Calculated mean nearest-neighbour distance and minimum direct gap are given for 10 crystals that contain copper. The calculations used rev-vdW-DF2 and were run in CP2K 2026.2.

```json
[
  {"crystal": "CuScO2 (P6_3/mmc)", "mean nearest-neighbour distance (Å)": 1.92, "minimum direct gap (eV)": 2.368},
  {"crystal": "LaCuO2 (R-3m)", "mean nearest-neighbour distance (Å)": 1.98, "minimum direct gap (eV)": 2.664},
  {"crystal": "Cu3P (ReO3 type)", "mean nearest-neighbour distance (Å)": 2.20, "minimum direct gap (eV)": 0.756},
  {"crystal": "CuCl (zinc blende)", "mean nearest-neighbour distance (Å)": 2.34, "minimum direct gap (eV)": 0.305},
  {"crystal": "ScCuS2 (P3m1)", "mean nearest-neighbour distance (Å)": 2.35, "minimum direct gap (eV)": 1.532},
  {"crystal": "CuBr (zinc blende)", "mean nearest-neighbour distance (Å)": 2.46, "minimum direct gap (eV)": 0.219},
  {"crystal": "CsCu2Cl3 (Cmcm)", "mean nearest-neighbour distance (Å)": 2.53, "minimum direct gap (eV)": 1.662},
  {"crystal": "CsCuCl2 (P4/nmm)", "mean nearest-neighbour distance (Å)": 2.64, "minimum direct gap (eV)": 1.505},
  {"crystal": "TaCuAg2Te4 (P-42m)", "mean nearest-neighbour distance (Å)": 2.66, "minimum direct gap (eV)": 1.649},
  {"crystal": "K2CuBiCl6 (Fm-3m)", "mean nearest-neighbour distance (Å)": 2.74, "minimum direct gap (eV)": 1.648}
]
```

In this table the minimum direct gap is largest for LaCuO2 and smallest for CuBr, with values of 2.664 eV and 0.219 eV. No clear relation between the minimum direct gap and the mean nearest-neighbour distance is apparent in this table.